We tabulate the work function and density of states near the Fermi level for 14 films that contain tin. Every entry was calculated. The method is PBE, and the program is CP2K. The crystal structures were relaxed beforehand with PBEsol.

| crystal | crystal structure | film | work function (eV) | DOS within 0.2 eV of the Fermi level (states/eV per atom) |
|---|---|---|---|---|
| PtSnTe4(100) | C2/m | 10.9 Å | 4.41 | 0.322 |
| GeSn2C(10-10) | P6_3mc | 6.8 Å | 4.45 | 0.363 |
| AuSn4(001) | Ccce | 9.7 Å | 4.39 | 0.437 |
| CuAgPdSn(100) | Pmn2_1 | 6.8 Å | 4.59 | 0.520 |
| CuAu2Sn3(10-10) | P-3m1 | 7.4 Å | 4.19 | 0.560 |
| Ni3Sn2Sb2(001) | C2/m | 5.1 Å | 4.29 | 0.573 |
| InAgSn(010) | Amm2 | 3.5 Å | 4.03 | 0.623 |
| NbSn2(010) | Fddd | 9.8 Å | 4.01 | 0.654 |
| Ni2AuSn(001) | Cmcm | 6.5 Å | 4.74 | 0.671 |
| MnSn2(101) | I4/mcm | 6.2 Å | 4.30 | 0.682 |
| HfSn(001) | P2_13 | 8.4 Å | 3.94 | 0.716 |
| CoSn2(101) | I4/mcm | 6.1 Å | 4.30 | 0.729 |
| SnSb(110) | rock salt | 4.3 Å | 4.75 | 0.788 |
| CoSn(10-10) | P6/mmm | 10.5 Å | 4.26 | 0.867 |

The work function and the density of states near the Fermi level seem unrelated in this set.